### Calculated band gap, ionisation energy and electron affinity across films with (11-20) faces

For 13 films with (11-20) faces, we calculated band gap, ionisation energy and electron affinity with LDA as implemented in Quantum ESPRESSO 7.5, and the results are collected below. The crystal structures had been relaxed beforehand, using r2SCAN.

```json
[
  {"crystal": "CsClO3(11-20)", "crystal structure": "R3m", "film": "12.7 Å", "band gap (eV)": 5.239, "ionisation energy (eV)": 6.60, "electron affinity (eV)": 1.359},
  {"crystal": "Li2HCl(11-20)", "crystal structure": "R-3m", "film": "11.6 Å", "band gap (eV)": 3.419, "ionisation energy (eV)": 5.53, "electron affinity (eV)": 2.107},
  {"crystal": "Mg3Se2S(11-20)", "crystal structure": "P3m1", "film": "4.1 Å", "band gap (eV)": 2.697, "ionisation energy (eV)": 6.29, "electron affinity (eV)": 3.595},
  {"crystal": "Al3AsPN(11-20)", "crystal structure": "P3m1", "film": "3.7 Å", "band gap (eV)": 1.603, "ionisation energy (eV)": 5.72, "electron affinity (eV)": 4.119},
  {"crystal": "HgCdTe2(11-20)", "crystal structure": "P3m1", "film": "6.9 Å", "band gap (eV)": 1.281, "ionisation energy (eV)": 5.51, "electron affinity (eV)": 4.232},
  {"crystal": "Ca2BrN(11-20)", "crystal structure": "R-3m", "film": "7.3 Å", "band gap (eV)": 1.188, "ionisation energy (eV)": 3.42, "electron affinity (eV)": 2.235},
  {"crystal": "SiGe(11-20)", "crystal structure": "wurtzite", "film": "11.9 Å, H-capped", "band gap (eV)": 1.087, "ionisation energy (eV)": 4.58, "electron affinity (eV)": 3.498},
  {"crystal": "ZnHgTeSe(11-20)", "crystal structure": "R3m", "film": "6.5 Å", "band gap (eV)": 0.873, "ionisation energy (eV)": 5.52, "electron affinity (eV)": 4.652},
  {"crystal": "InAlN2(11-20)", "crystal structure": "R3m", "film": "9.9 Å", "band gap (eV)": 0.853, "ionisation energy (eV)": 5.48, "electron affinity (eV)": 4.623},
  {"crystal": "Cs2O(11-20)", "crystal structure": "R-3m", "film": "10.3 Å", "band gap (eV)": 0.731, "ionisation energy (eV)": 2.57, "electron affinity (eV)": 1.836},
  {"crystal": "AlInSbP(11-20)", "crystal structure": "R3m", "film": "10.7 Å", "band gap (eV)": 0.727, "ionisation energy (eV)": 5.21, "electron affinity (eV)": 4.479},
  {"crystal": "GaHgSbTe(11-20)", "crystal structure": "R3m", "film": "8.9 Å", "band gap (eV)": 0.689, "ionisation energy (eV)": 5.05, "electron affinity (eV)": 4.364},
  {"crystal": "K2PtC2(11-20)", "crystal structure": "P-3m1", "film": "10.2 Å", "band gap (eV)": 0.610, "ionisation energy (eV)": 2.61, "electron affinity (eV)": 1.997}
]
```

If you compare crystals two at a time, the one with the larger band gap mostly also has the higher ionisation energy. The tendency does not hold for Ca2BrN(11-20) and InAlN2(11-20). The band gap is 1.188 eV for Ca2BrN(11-20) and 0.853 eV for InAlN2(11-20), while the ionisation energy is 3.42 eV and 5.48 eV respectively, so the ionisation energy of Ca2BrN(11-20) is lower.

The ionisation energy runs from 2.57 eV for Cs2O(11-20) up to 6.60 eV for CsClO3(11-20). With band gaps of 0.731 eV and 0.727 eV, Cs2O(11-20) and AlInSbP(11-20) are almost alike in this respect, yet their ionisation energies differ clearly (2.57 eV and 5.21 eV).